Here we look at 12 crystals of space group Cmmm. Their density, volume per atom and maximum atomic spin moment were calculated in VASP with r2SCAN, and the table below shows the results.

```
crystal     density (g/cm³)  volume per atom (Å³)  max. spin moment of an atom (μB)
FeSbO4                 6.03                 11.09                              4.14
Al4CoPtRu2             8.95                 13.09                              0.87
NbVO4                  5.22                 11.03                              1.78
Nb3VO8                 5.52                 11.48                              2.20
Ca4TiRuO8              4.12                 12.58                              1.42
VW3O8                  9.21                 10.97                              1.89
TaFeO4                 7.46                 11.16                              4.15
LaNi4Pd                8.93                 14.88                              0.49
Mn3GaCo4               8.46                 11.54                              3.11
V2AlB2                 4.88                 10.25                              1.01
TiRuPb4O8              9.23                 14.20                              1.42
Mn2AlB2                5.92                  8.90                              0.53
```

The maximum atomic spin moment ranges from 0.49 μB for LaNi4Pd up to 4.15 μB for TaFeO4. If you compare the volume per atom with the maximum atomic spin moment, you will not find a consistent pattern in this table.